Films that contain aluminium and their calculated band gap and ionisation energy

Calculations with r2SCAN in VASP supply the band gap and ionisation energy of 14 films that contain aluminium, and these values make up the table below.

```
crystal         crystal structure    film  band gap (eV)  ionisation energy (eV)
AlInP2(100)                 P-4m2   6.0 Å            0.7                    5.54
InAlN2(11-20)                 R3m   8.3 Å            1.1                    5.23
AlP(11-20)               wurtzite  11.6 Å            2.2                    6.02
GaAlN2(11-20)                 R3m   4.7 Å            1.7                    5.50
AlSb(110)             zinc blende   6.6 Å            0.3                    5.16
GaAlAs2(010)                   Cm  10.0 Å            1.7                    5.54
Al3InN4(010)                   Cm   4.8 Å            1.5                    5.36
AlN(110)              zinc blende   6.2 Å            3.0                    5.91
AlBN2(010)                 Pmc2_1   5.0 Å            2.7                    6.31
Al2SiGeO7(010)                 Cm   3.9 Å            1.8                    5.97
AlGaInAs3(010)               Imm2   8.2 Å            1.3                    5.26
AlInO3(11-20)                 R3c  10.3 Å            2.4                    6.82
TaAlO4(110)                I4_1md   9.2 Å            3.5                    8.28
Al3SbPN(010)                   Cm   7.3 Å            1.4                    5.20
```

Among these crystals, TaAlO4(110) has the largest band gap and AlSb(110) the smallest. On the whole, crystals with a larger band gap also have a higher ionisation energy. Consider, as a counterexample, Al3SbPN(010) and AlInP2(100). The band gap is 1.4 eV for Al3SbPN(010) and 0.7 eV for AlInP2(100), whereas the ionisation energy is 5.20 eV and 5.54 eV, so the ionisation energy of Al3SbPN(010) is lower despite its larger band gap. For the 3 crystals that contain oxygen, the mean band gap amounts to 2.6 eV, compared with 1.6 eV for the remainder of the table.